**Zinc-doped crystals and their calculated substitution energy, change in volume per atom and distance to the site's neighbours**

Calculations with MACE-MPA-0 in MACE 0.3.16 supply the substitution energy, change in volume per atom and distance to the site's neighbours of 15 zinc-doped crystals, and these values make up the table below.

<table>
<tr><th>crystal</th><th>crystal structure</th><th>defect</th><th>substitution energy (eV)</th><th>change in volume (%)</th><th>mean distance to neighbours (Å)</th></tr>
<tr><td>Ga2InN3</td><td>P6_3mc</td><td>Zn-doped, cell of 36 atoms</td><td>-0.1</td><td>-1.4</td><td>2.040</td></tr>
<tr><td>AuSn</td><td>NiAs type</td><td>Zn-doped, cell of 32 atoms</td><td>0.3</td><td>-1.1</td><td>2.810</td></tr>
<tr><td>Al5Co2</td><td>P6_3/mmc</td><td>Zn-doped, cell of 28 atoms</td><td>0.4</td><td>0.0</td><td>2.801</td></tr>
<tr><td>Li3P</td><td>P6_3/mmc</td><td>Zn-doped, +2% biaxial strain in the (0001) plane, cell of 72 atoms</td><td>0.4</td><td>0.1</td><td>2.684</td></tr>
<tr><td>AlSb</td><td>wurtzite</td><td>Zn-doped, cell of 36 atoms</td><td>0.2</td><td>0.1</td><td>2.665</td></tr>
<tr><td>Al2Ga3InP6</td><td>Pmm2</td><td>Zn-doped, cell of 24 atoms</td><td>0.6</td><td>0.1</td><td>2.394</td></tr>
<tr><td>ScGaN2</td><td>R-3m</td><td>Zn-doped, +1% biaxial strain in the (0001) plane, cell of 28 atoms</td><td>0.1</td><td>0.2</td><td>2.249</td></tr>
<tr><td>Al3Ru2</td><td>I4/mmm</td><td>Zn-doped, cell of 25 atoms</td><td>1.4</td><td>0.2</td><td>2.809</td></tr>
<tr><td>MoN</td><td>P6_3/mmc</td><td>Zn-doped, cell of 32 atoms</td><td>1.4</td><td>0.5</td><td>2.237</td></tr>
<tr><td>AlGaIn2N4</td><td>I-4</td><td>Zn-doped, cell of 32 atoms</td><td>1.6</td><td>0.5</td><td>2.055</td></tr>
<tr><td>Fe4Co3Ni</td><td>Im-3m</td><td>Zn-doped, cell of 32 atoms</td><td>0.4</td><td>0.5</td><td>2.510</td></tr>
<tr><td>CoSi</td><td>P2_13</td><td>Zn-doped, cell of 32 atoms</td><td>2.6</td><td>1.4</td><td>2.582</td></tr>
<tr><td>AlGaIn2O6</td><td>P-6m2</td><td>Zn-doped, cell of 40 atoms</td><td>4.5</td><td>1.6</td><td>2.059</td></tr>
<tr><td>Sc5InSbN5</td><td>P3m1</td><td>Zn-doped, cell of 36 atoms</td><td>4.3</td><td>1.7</td><td>2.134</td></tr>
<tr><td>ScAl2GaO6</td><td>R3</td><td>Zn-doped, cell of 40 atoms</td><td>4.8</td><td>2.1</td><td>2.137</td></tr>
</table>

In most cases, the crystals whose change in volume per atom is larger are also those whose substitution energy is higher. Consider, as a counterexample, Zn-doped ScGaN2 and Zn-doped Al5Co2. The change in volume per atom is 0.2 % for Zn-doped ScGaN2 and 0.0 % for Zn-doped Al5Co2, whereas the substitution energy is 0.1 eV and 0.4 eV, so the substitution energy of Zn-doped ScGaN2 is lower despite its larger change in volume per atom. A further exception should be recorded. Of Zn-doped Fe4Co3Ni and Zn-doped Al3Ru2, it is Zn-doped Fe4Co3Ni that has the larger change in volume per atom (0.5 %, compared with 0.2 % for Zn-doped Al3Ru2). Nevertheless, its substitution energy is lower, with 0.4 eV for Zn-doped Fe4Co3Ni and 1.4 eV for Zn-doped Al3Ru2. The substitution energy is highest for Zn-doped ScAl2GaO6, which reaches 4.8 eV, and lowest for Zn-doped Ga2InN3, which has -0.1 eV. The 3 crystals that contain scandium have a mean substitution energy of 3.1 eV, the others one of 1.1 eV.

All defects considered here are neutral. Their energies are given for atoms exchanged with the pure elements.